For 20 crystals of three elements, the entropy at 298 K, mean nearest-neighbour distance and formation energy were calculated with PET-OMAD-S using UPET. The results are given in the table.

```
crystal,structure,entropy at 298 K (J/(K·mol of atoms)),mean nearest-neighbour distance (Å),formation energy (eV/atom)
Cs2RbI3,P-3m1,61,3.84,-1.6374
CsRb3Br4,Pm-3m,56,3.47,-1.8482
Ba3SrCl8,Pm-3m,41,3.06,-2.5918
KBiS2,R-3m,38,2.92,-0.8367
LuInPd2,Heusler,45,2.87,-0.8130
TaNbW2,P4/mmm,35,2.78,-0.0457
Sc3TiRu4,Im-3m,30,2.71,-0.5629
Mg3ZnTe4,P-43m,40,2.70,-0.7090
Li2AuGe,F-43m,31,2.66,-0.5100
AlRu2Mo,Heusler,29,2.62,-0.3094
LaRu2As2,I4/mmm,35,2.59,-0.7571
Cd3HgS4,P-43m,38,2.53,-0.5199
Al3SbAs2,I-4m2,30,2.51,-0.3043
ZnAl2Se4,I-4,33,2.41,-0.7944
AlGa3P4,P3m1,26,2.36,-0.4373
ZrNb3C4,Pm-3m,18,2.25,-0.7199
TaVN2,P-6m2,15,2.12,-1.3273
ZrAl2B6,R-3m,12,1.98,-0.3372
Al6AsN5,P31m,14,1.94,-1.1590
B4PN3,Cm,6,1.62,-0.6678
```

With some exceptions, the crystals with a larger mean nearest-neighbour distance are also those with a higher entropy at 298 K. Although the mean nearest-neighbour distance of Sc3TiRu4 (2.71 Å) is larger than that of Cd3HgS4 (2.53 Å), the entropy at 298 K of Sc3TiRu4 (30 J/(K·mol of atoms)) is lower than that of Cd3HgS4 (38 J/(K·mol of atoms)). Likewise, the mean nearest-neighbour distance of AlRu2Mo (2.62 Å) is larger than that of ZnAl2Se4 (2.41 Å), while the entropy at 298 K of AlRu2Mo (29 J/(K·mol of atoms)) is lower than that of ZnAl2Se4 (33 J/(K·mol of atoms)).